This section collects the distance to the site's neighbours and density of states near the Fermi level of 9 point defects in crystals that contain nickel. Every value was obtained from PBEsol calculations carried out in VASP.

| crystal | crystal structure | defect | mean distance to neighbours (Å) | DOS within 0.4 eV of the Fermi level (states/eV per atom) |
|---|---|---|---|---|
| NiPd | R-3m | 12.5% Co | 2.62 | 1.426 |
| CoNi2Si6 | P-3m1 | Ge-doped, cell of 36 atoms | 2.55 | 0.217 |
| Ni2Pd4Ge3 | Amm2 | 12.5% Li | 2.54 | 0.231 |
| FeNiAs4 | R-3m | Ru-doped, cell of 24 atoms | 2.54 | 0.556 |
| Al2NiRu | Heusler | Ga-doped, cell of 32 atoms | 2.53 | 0.367 |
| Ni | hcp | 4.17% Pt | 2.51 | 1.658 |
| Fe2Ni | I4/mmm | 5.56% Co | 2.49 | 0.904 |
| TlNi2S2 | I4/mmm | Se-doped, cell of 25 atoms | 2.38 | 0.909 |
| LuNi2B2C | I4/mmm | S-doped, cell of 30 atoms | 1.68 | 0.409 |

Neither a rising nor a falling tendency of the density of states near the Fermi level with the distance to the site's neighbours can be made out in these data.